**Crystals that contain phosphorus compared by effective hole mass and band gap**

Here are 7 crystals that contain phosphorus. Their effective hole mass and band gap were calculated with PBEsol in GPAW. All structures had been relaxed with LDA before these runs.

```
crystal            hole mass (mₑ)  band gap (eV)
B3SbAsP (Imm2)               0.24          0.524
CsGe3P3 (Pmc2_1)             1.04          0.694
Al3Ga3As5P (P3m1)            0.18          1.185
NaGe3P3 (Pmc2_1)             0.56          0.930
LiGe3P3 (Pmc2_1)             0.36          0.641
Al3In3As5P (P3m1)            0.15          0.623
Al3SbAsP (Imm2)              0.25          1.007
```

- Here the band gap and the effective hole mass look unrelated.
- The band gap ranges from 0.524 eV for B3SbAsP to 1.185 eV for Al3Ga3As5P.
- The band gap averages 0.938 eV over the 3 crystals that contain aluminium and 0.697 eV over the rest.